**Maximum shift of a host atom, defect formation energy and outward shift of the neighbours across zinc vacancies**

Below are 9 zinc vacancies. The maximum shift of a host atom, defect formation energy and outward shift of the neighbours in the table come from PET-OMat-S+D3(BJ) calculations run in UPET.

```
crystal     crystal structure                                                                 defect  max. shift of a host atom (Å)  defect formation energy (eV)  mean outward shift of neighbours (Å)
ZnAl2O4                spinel                                           Zn vacancy, cell of 27 atoms                            0.1                         6.484                                   0.1
ZnS                     I-4m2  Zn vacancy, −1.5% biaxial strain in the (001) plane, cell of 31 atoms                            0.1                         4.201                                  -0.1
Zn3Se2S                  P3m1                    Zn vacancy (next to 1 S and 3 Se), cell of 23 atoms                            0.1                         3.248                                  -0.1
BaZnAsF                P4/nmm                                           Zn vacancy, cell of 31 atoms                            0.1                         1.881                                   0.0
ZnO                 rock salt                                           Zn vacancy, cell of 31 atoms                            0.1                         3.733                                   0.1
Mg3ZnO4                 P-42m    Zn vacancy, −1% biaxial strain in the (001) plane, cell of 31 atoms                            0.2                         6.267                                   0.2
ZnSnN2                    R3m                                           Zn vacancy, cell of 27 atoms                            0.3                         4.636                                   0.2
ZnTe                   P6_3mc                             Zn vacancy (site 2 of 2), cell of 31 atoms                            0.3                         1.169                                  -0.2
Mg3Zn2CdO6               P3m1                             Zn vacancy (site 2 of 2), cell of 35 atoms                            0.4                         5.255                                   0.4
```

Of all entries, the Zn vacancy in Mg3Zn2CdO6 has the largest outward shift of the neighbours (0.4 Å), while the outward shift of the neighbours of the Zn vacancy in ZnTe is smallest (-0.2 Å). There is a tendency for the defect formation energy to be higher where the outward shift of the neighbours is larger. The Zn vacancy in ZnSnN2 and the Zn vacancy in ZnAl2O4 go against this: the outward shift of the neighbours of the Zn vacancy in ZnSnN2 is larger (0.2 Å against 0.1 Å), yet its defect formation energy is lower (4.636 eV against 6.484 eV). Averaged over the 4 entries that contain oxygen, the outward shift of the neighbours is 0.2 Å. The remaining crystals average 0.0 Å. Only neutral defects are considered, with the pure elements as the source and sink of atoms.